Minimum optical phonon frequency, Young's modulus and elastic constant C11 of crystals that contain aluminium

The numbers in this table are calculated, not measured: minimum optical phonon frequency, Young's modulus and elastic constant C11 for 9 crystals that contain aluminium, from optB88-vdW runs in SIESTA.

| crystal | min. optical phonon at Γ (cm⁻¹) | Young's modulus (GPa) | C11 (GPa) |
|---|---|---|---|
| YAlO3 (cubic perovskite) | -59.84 | 353.1 | 382 |
| YScAlN3 (P3m1) | 142.50 | 293.1 | 355 |
| NbAlPb2O6 (Fm-3m) | 41.16 | 231.4 | 265 |
| Al3Rh (Cu3Au type) | 117.39 | 105.3 | 196 |
| YAlN2 (P3m1) | 58.38 | 109.4 | 192 |
| AlBP2 (R3m) | 137.90 | 172.0 | 188 |
| Al3Sb2As (I-4m2) | 64.58 | 79.9 | 104 |
| Al2SeS (R3m) | 73.38 | 45.0 | 97 |
| Al3BiSb2 (I-4m2) | 47.95 | 67.0 | 86 |

YScAlN3 comes out with the highest minimum optical phonon frequency, 142.50 cm⁻¹. The lowest minimum optical phonon frequency belongs to YAlO3, at -59.84 cm⁻¹. We see no clear connection between minimum optical phonon frequency and Young's modulus for these crystals. The table gives the phonon frequencies. Keep in mind that a negative number here is an imaginary frequency, which means the structure is unstable in this form.